## Exercise: band gap and formation energy for a set of crystals of space group Fdd2

The band gap and formation energy of 8 crystals of space group Fdd2 appear in the table that follows. They come from calculations with PBE, carried out in VASP 6.6.1. The mean atomic mass column is obtained from the formula alone, not from the computed results.

| crystal | band gap (eV) | formation energy (eV/atom) | mean atomic mass (u) |
|---|---|---|---|
| TaVH | 0.00 | −0.1019 | 77.6 |
| TaNb3Sb4 | 0.00 | −0.1146 | 118.3 |
| GeSe2 | 1.46 | −0.2646 | 76.9 |
| TaSiGe | 0.00 | −0.2742 | 93.9 |
| TiBi2S6 | 1.11 | −0.3998 | 73.1 |
| TiP2S6 | 1.43 | −0.6005 | 33.6 |
| RbPH2O4 | 5.18 | −1.8568 | 22.8 |
| LiMnPO4 | 1.88 | −2.0933 | 22.4 |

Crystals with a higher mean atomic mass tend, on the whole, to have a smaller band gap. This does not hold for every pair. Although the mean atomic mass of GeSe2 (76.9 u) is higher than that of TiBi2S6 (73.1 u), the band gap of GeSe2 is larger: 1.46 eV against 1.11 eV. Splitting the table, the mean band gap is 2.83 eV for the 3 crystals that contain phosphorus and 0.51 eV for the remaining ones.